The table lists 8 films with (100) faces. For each crystal it gives the work function and density of states near the Fermi level. All values were calculated with PBE+rVV10L in VASP. Before these calculations, the structures had been relaxed with PBEsol.

| crystal | crystal structure | film | work function (eV) | DOS within 0.2 eV of the Fermi level (states/eV per atom) |
|---|---|---|---|---|
| FeCo(100) | Cmmm | 8.4 Å | 4.224 | 1.014 |
| CaZnNiP2(100) | I-4m2 | 3.9 Å | 4.398 | 0.681 |
| VNi4Si2Ge(100) | – | 9 Å, V at the surface | 4.228 | 0.668 |
| TiNi4Si2Ge(100) | – | 9 Å, Ti at the surface | 3.815 | 0.509 |
| Ni4PdSi2Ge(100) | – | 9 Å, Pd at the surface | 4.858 | 0.500 |
| Al5Ga(100) | C2/m | 6.0 Å | 4.478 | 0.416 |
| Cu2AuSn(100) | Ama2 | 4.3 Å | 4.546 | 0.401 |
| CuAg2Sn(100) | Pmn2_1 | 9.2 Å | 4.488 | 0.269 |

The highest density of states near the Fermi level belongs to FeCo(100), with 1.014 states/eV per atom. The lowest belongs to CuAg2Sn(100), with 0.269 states/eV per atom. The density of states near the Fermi level mostly falls as the work function grows. A few crystals may break this pattern. Compare CaZnNiP2(100) with TiNi4Si2Ge(100). The work function is larger for CaZnNiP2(100), at 4.398 eV against 3.815 eV. The density of states near the Fermi level of CaZnNiP2(100), 0.681 states/eV per atom, is nevertheless higher than that of TiNi4Si2Ge(100), 0.509 states/eV per atom.